Summary of density, Poisson's ratio and minimum direct gap across crystals of space group Pmn2_1

The table lists density, Poisson's ratio and minimum direct gap for 7 crystals of space group Pmn2_1, calculated with r2SCAN in VASP 6.6.1.

| crystal | density (g/cm³) | Poisson's ratio | minimum direct gap (eV) |
|---|---|---|---|
| RuSbAs | 8.61 | 0.22 | 0.584 |
| RuAsP | 7.30 | 0.20 | 0.993 |
| AlInAs2 | 4.75 | 0.27 | 1.146 |
| Cd2SeS | 5.14 | 0.37 | 1.177 |
| Ga2AsP | 4.75 | 0.23 | 1.565 |
| GaAlAs2 | 4.48 | 0.24 | 1.719 |
| GaBPN | 4.45 | 0.20 | 1.906 |

In this set, the Poisson's ratio does not follow the density in any clear way. Of the entries, 3 contain phosphorus. Their Poisson's ratio averages 0.21, that of the others 0.28.